## Crystals that contain tin: volume per atom, minimum direct gap and effective electron mass

The values below are calculated, not measured. They give the volume per atom, minimum direct gap and effective electron mass of 6 crystals that contain tin, from PBE runs in VASP 6.6.1. The calculations do not give the mean atomic mass. We obtain it from the formula.

| crystal | mean atomic mass (u) | volume per atom (Å³) | minimum direct gap (eV) | electron mass (mₑ) |
|---|---|---|---|---|
| Cs2SnI4Br2 (I4/mmm) | 116.88 | 45.9 | 0.4 | 0.3 |
| ZrSn3S8 (R-3m) | 58.65 | 24.4 | 0.7 | 0.5 |
| SiSnSe4 (Fmm2) | 77.11 | 34.6 | 1.0 | 0.4 |
| ZrSiGe3SnN8 (Pm) | 40.57 | 13.8 | 1.4 | 0.3 |
| SnO2 (I4/m) | 50.24 | 15.8 | 1.9 | 0.3 |
| ZnAl6SnN8 (Pm) | 28.63 | 11.4 | 2.2 | 0.3 |

The volume per atom is largest for Cs2SnI4Br2 (45.9 Å³) and smallest for ZnAl6SnN8 (11.4 Å³). Sorted by mean atomic mass, the crystals stand in exactly the same order as sorted by volume per atom. There is no exception.